**Work function and density of states near the Fermi level in a set of films with (100) faces**

Here are work function and density of states near the Fermi level for 18 films with (100) faces. Every value was calculated with PBEsol, using SIESTA 5.4.2. For the structures themselves, a prior relaxation with LDA was used.

```
crystal         crystal structure                    film  work function (eV)  DOS within 0.2 eV of the Fermi level (states/eV per atom)
Co3Pd4(100)                  C2/m                   5.2 Å                 4.7                                                       1.21
TaMnGe4(100)                 C2/m                   4.1 Å                 4.5                                                       0.80
Nb2W2Mo(100)                 C2/m                  12.9 Å                 3.3                                                       0.61
NiGe(100)                    Pnma                   7.9 Å                 4.5                                                       0.56
NiSi(100)                    Pnma                   7.6 Å                 4.7                                                       0.56
TiSi(100)                    Pnma                   9.6 Å                 2.7                                                       0.53
LuNi2B2C(100)              I4/mmm                   3.4 Å                 4.3                                                       0.51
BaZrGe2(100)               Pmn2_1                   5.8 Å                 2.6                                                       0.48
NaZn2Ga2(100)              I4/mmm                   7.9 Å                 3.5                                                       0.48
Al4CuRh(100)                 I422                  11.9 Å                 4.1                                                       0.45
WMoN2(100)                   Pnnm                   4.9 Å                 4.6                                                       0.45
TiNbO4(100)                  Cmmm                   9.9 Å                 4.7                                                       0.43
InAu3(100)                   Pmmn                   7.0 Å                 4.8                                                       0.43
Cu3Pt(100)                   P2/m                  12.6 Å                 4.8                                                       0.42
Mn2SeO3(100)                    –  9 Å, Se at the surface                 5.3                                                       0.40
Si2Ge2SnC(100)               Imm2                   5.6 Å                 4.8                                                       0.30
TiVO4(100)                   Cmmm                  12.8 Å                 5.5                                                       0.29
Mn2SO3(100)                     –   9 Å, S at the surface                 5.8                                                       0.28
```

For BaZrGe2(100) the work function is 2.6 eV, the smallest in the set, whereas Mn2SO3(100) reaches 5.8 eV, the largest. Crystals with a larger work function mostly have a lower density of states near the Fermi level, though not in every case. Compare Co3Pd4(100) with BaZrGe2(100): Co3Pd4(100) has the larger work function, 4.7 eV against 2.6 eV, while its density of states near the Fermi level of 1.21 states/eV per atom is higher than the 0.48 states/eV per atom of BaZrGe2(100). Mean work function: 5.3 eV for the 4 crystals that contain oxygen, 4.1 eV for all the others.